This screening covers 8 crystals of 5 elements. For each crystal, the effective electron mass and band gap were computed at the WC level using GPAW. Before these calculations, all structures had been relaxed with PBEsol.

| crystal | electron mass (mₑ) | band gap (eV) |
|---|---|---|
| HfSiGeSnO8 (Imm2) | 0.307 | 1.956 |
| Li4Ti2SiPbO10 (P-4m2) | 1.976 | 1.851 |
| ScZnAlSnN4 (Pm) | 0.177 | 0.784 |
| Li4Ti2SiGeO10 (P-4m2) | 2.149 | 3.469 |
| Mg3HgTe2SeS (P3m1) | 0.095 | 0.415 |
| Li4Ti2SiSnO10 (P-4m2) | 2.218 | 3.261 |
| MgHfZnSnO6 (R3) | 0.330 | 3.091 |
| Mg2Cd2Te2SeS (Pmm2) | 0.138 | 1.091 |

Of all crystals listed, Li4Ti2SiSnO10 has the largest effective electron mass (2.218 mₑ). Mg3HgTe2SeS has the smallest effective electron mass (0.095 mₑ). In this table, effective electron mass and band gap mostly rise together. A few crystals may depart from this. Compare Li4Ti2SiPbO10 with HfSiGeSnO8. The effective electron mass is 1.976 mₑ for Li4Ti2SiPbO10 and 0.307 mₑ for HfSiGeSnO8. The band gap, however, is 1.851 eV for Li4Ti2SiPbO10 and 1.956 eV for HfSiGeSnO8, so that of Li4Ti2SiPbO10 is smaller. Along Li4Ti2SiGeO10 2.149 mₑ, Li4Ti2SiSnO10 2.218 mₑ, Li4Ti2SiPbO10 1.976 mₑ, the effective electron mass goes up at some steps and down at others. Only one element changes, moving down a single group.

The band gaps in this study come from WC. Such band gaps are usually smaller than measured ones.